In the following table you will find 7 crystals that contain selenium together with their elastic constant C13, bulk modulus and mean nearest-neighbour distance. All of these numbers were calculated with PET-OMat-S in UPET.

| crystal | structure | C13 (GPa) | bulk modulus (GPa) | mean nearest-neighbour distance (Å) |
|---|---|---|---|---|
| Zn2Hg2SeS3 | P3m1 | 35.87 | 53.65 | 2.44 |
| Mg6Cd2Se3S5 | P3m1 | 34.16 | 49.93 | 2.51 |
| Hg8SeS7 | P3m1 | 30.73 | 46.97 | 2.60 |
| Cd3TeSeS | P3m1 | 28.57 | 42.38 | 2.66 |
| Mn2TeSe | P-6m2 | 17.42 | 30.81 | 2.74 |
| NaLaW2Se8 | I-4 | 23.23 | 30.00 | 2.47 |
| K4SeS | R-3m | 13.40 | 17.96 | 3.26 |

The highest bulk modulus in the table belongs to Zn2Hg2SeS3, at 53.65 GPa, and the lowest to K4SeS, at 17.96 GPa. On the whole, the elastic constant C13 is higher where the bulk modulus is higher, though not in every case. Compare Mn2TeSe with NaLaW2Se8. Although Mn2TeSe has the higher bulk modulus, 30.81 GPa against 30.00 GPa, its elastic constant C13 of 17.42 GPa is lower than that of NaLaW2Se8, 23.23 GPa.